Calculations with VASP at the PBE level supply the Debye temperature, maximum zone-centre phonon frequency without LO shift and mean nearest-neighbour distance of the 11 crystals that contain platinum assembled in the table.

```
crystal                elastic Debye temperature (K)  max. phonon at Γ, no LO shift (cm⁻¹)  mean nearest-neighbour distance (Å)
Zn2Pt (antifluorite)                          144.39                                   159                               2.5882
GaInPt (half-Heusler)                         177.91                                   151                               2.7144
InPt2 (cubic Laves)                           178.29                                   229                               2.8545
Ga2Pt (antifluorite)                          187.64                                   162                               2.6022
Ag3Pt (Cu3Au type)                            215.69                                   170                               2.8902
Ca2ZnPt (Amm2)                                217.66                                   204                               2.8228
NaPt2 (cubic Laves)                           292.10                                   232                               2.8326
CoPtSi (half-Heusler)                         354.35                                   371                               2.4230
ZrPtRuSi2 (I-4m2)                             417.60                                   533                               2.4918
NiPtRu2 (P4mm)                                436.31                                   237                               2.6287
Ti2PdPtSi2 (Pmn2_1)                           445.81                                   415                               2.4913
```

- In most of these crystals a higher maximum zone-centre phonon frequency without LO shift is matched by a higher Debye temperature, although this holds as a tendency rather than a rule.
- One departure from the trend concerns InPt2 and Ag3Pt. Although the maximum zone-centre phonon frequency without LO shift of InPt2 is higher, at 229 cm⁻¹ compared with 170 cm⁻¹, its Debye temperature is lower, 178.29 K against 215.69 K.
- The Debye temperature spans the range from 144.39 K for Zn2Pt to 445.81 K for Ti2PdPtSi2.
- The 3 crystals that contain silicon have a mean Debye temperature of 405.92 K, compared with 231.25 K for the remainder.